This table covers 7 nitrogen-doped crystals. For each of them it gives the maximum atomic spin moment and gap between filled and empty levels. The values come from HSEsol calculations run in the unnamed code. The geometries come from a prior relaxation with PBEsol.

| crystal | crystal structure | defect | max. spin moment of an atom (μB) | gap between filled and empty levels (eV) |
|---|---|---|---|---|
| Sr2ZrHfO6 | I4/m | N-doped, cell of 40 atoms | 0.64 | 0.000 |
| ScInCdO4 | R3m | N-doped, cell of 28 atoms | 0.63 | 2.273 |
| ZrTiPb2O6 | Pmm2 | N-doped, cell of 40 atoms | 0.61 | 1.374 |
| MgZnCdO3 | P3m1 | N-doped, cell of 36 atoms | 0.60 | 0.000 |
| ZrTiO4 | Pmc2_1 | N-doped, cell of 24 atoms | 0.59 | 2.010 |
| ThHfSi2O8 | I-4m2 | N-doped, cell of 36 atoms | 0.50 | 0.000 |
| ZnSe2O5 | Pbcn | N-doped, cell of 32 atoms | 0.47 | 1.205 |

The gaps between filled and empty levels and the maximum atomic spin moments of these crystals appear unrelated.